Maximum atomic spin moments of crystals of two elements

For 8 crystals of two elements, maximum atomic spin moments were computed at the WC level with FLEUR, as listed below. All geometries come from a prior relaxation with PBEsol. Unlike the other columns, mean atomic mass follows directly from the formula.

| crystal | structure | mean atomic mass (u) | max. spin moment of an atom (μB) |
|---|---|---|---|
| GdIr3 | Cu3Au type | 183.5 | 6.9 |
| MnPt | CsCl type | 125.0 | 3.8 |
| LuFe2 | cubic Laves | 95.6 | 1.6 |
| MnTe | R-3m | 91.3 | 4.0 |
| Co6Ir | R-3 | 78.0 | 1.5 |
| Co2Mo | cubic Laves | 71.3 | 0.5 |
| NiCu3 | Cmme | 62.3 | 0.3 |
| Fe3C | Pnma | 44.9 | 1.8 |

As a rule, the entries with higher mean atomic masses also show larger maximum atomic spin moments. Co6Ir and Fe3C go against this: Co6Ir has the higher mean atomic mass (78.0 u against 44.9 u), yet its maximum atomic spin moment is smaller, 1.5 μB against 1.8 μB. Of all entries, GdIr3 reaches the largest maximum atomic spin moment (6.9 μB), while NiCu3 has the smallest (0.3 μB).